# Crystals with the wurtzite structure: formation energy, band gap and lattice parameter a

For this table we took 11 crystals with the wurtzite structure and ran rev-vdW-DF2 calculations in VASP to get their formation energy, band gap and lattice parameter a. Mean atomic mass was taken straight from the formula rather than from the calculations.

```
crystal  formation energy (eV/atom)  band gap (eV)  a (Å)  mean atomic mass (u)
BN                            -1.35           5.19  2.550                    12
CuSe                          -0.10           0.00  3.763                    71
HgS                           -0.17           0.00  4.211                   116
SnO                           -1.03           1.20  4.119                    67
NiSe                          -0.17           0.00  3.610                    69
BS                             0.37           0.00  3.450                    21
CuS                           -0.27           0.00  3.583                    48
HS                             0.23           0.00  2.993                    17
HgBr                          -0.23           0.00  3.956                   140
AsS                            0.30           0.00  4.696                    53
CuO                           -0.57           0.00  3.118                    40
```

There was a rough trend: a higher mean atomic mass tended to come with a larger lattice parameter a. Take CuSe and AsS. CuSe had a higher mean atomic mass (71 u vs. 53 u) but a smaller lattice parameter a (3.763 Å vs. 4.696 Å), which went against the trend. In the series CuO 3.118 Å, CuS 3.583 Å, CuSe 3.763 Å, where only one element changed down a group, the lattice parameter a went up each time. For lattice parameter a, the range ran from 2.550 Å for BN up to 4.696 Å for AsS.